The table lists the maximum shift of a host atom and density of states near the Fermi level of 13 point defects in crystals that contain aluminium, all calculated with PBE in the unnamed code.

\begin{tabular}{lrrrr}
\hline
crystal & crystal structure & defect & max. shift of a host atom (Å) & DOS within 0.4 eV of the Fermi level (states/eV per atom) \\
\hline
AlCo & CsCl type & Co-on-Al antisite, cell of 32 atoms & 0.026 & 0.599 \\
AlGa5Ru6 & Pmmm & Ru vacancy (next to 8 Ga), cell of 23 atoms & 0.050 & 0.749 \\
AlIr & P3m1 & Al vacancy (site 3 of 4), −3\% biaxial strain in the (0001) plane, cell of 31 atoms & 0.054 & 0.550 \\
Nb2AlC & P6\_3/mmc & Nb-on-Al antisite, cell of 32 atoms & 0.061 & 0.433 \\
TiAl2Co3 & Pmma & Al vacancy (site 1 of 2), cell of 23 atoms & 0.087 & 0.503 \\
Al3Cu2 & P-3m1 & Cu interstitial, cell of 46 atoms & 0.087 & 0.272 \\
Al2CoCu & P4/mmm & Al-on-Cu antisite, cell of 32 atoms & 0.110 & 0.374 \\
TiAlIr2 & P4/mmm & Ir vacancy, cell of 31 atoms & 0.120 & 0.431 \\
V2AlO4 & I4\_1/amd & V vacancy, cell of 27 atoms & 0.160 & 0.491 \\
Al4Ni3 & C2/m & Ni-on-Al antisite (site 2 of 2), cell of 35 atoms & 0.199 & 0.558 \\
Al2Mo & P4/mmm & O interstitial, cell of 37 atoms & 0.208 & 0.420 \\
AlPt & P2\_13 & N interstitial, cell of 33 atoms & 0.361 & 0.205 \\
Al2Ga2AsN3 & Cm & N interstitial, cell of 33 atoms & 0.692 & 0.108 \\
\hline
\end{tabular}

The maximum shift of a host atom ranges from 0.026 Å for the Co-on-Al antisite in AlCo to 0.692 Å for the N interstitial in Al2Ga2AsN3. The density of states near the Fermi level and the maximum shift of a host atom tend to move in opposite directions: crystals with a higher density of states near the Fermi level mostly show a smaller maximum shift of a host atom. An exception is the Ni-on-Al antisite in Al4Ni3 against the Cu interstitial in Al3Cu2: the Ni-on-Al antisite in Al4Ni3 has the higher density of states near the Fermi level of the two (0.558 states/eV per atom against 0.272 states/eV per atom), yet its maximum shift of a host atom of 0.199 Å is larger than that of the Cu interstitial in Al3Cu2 (0.087 Å).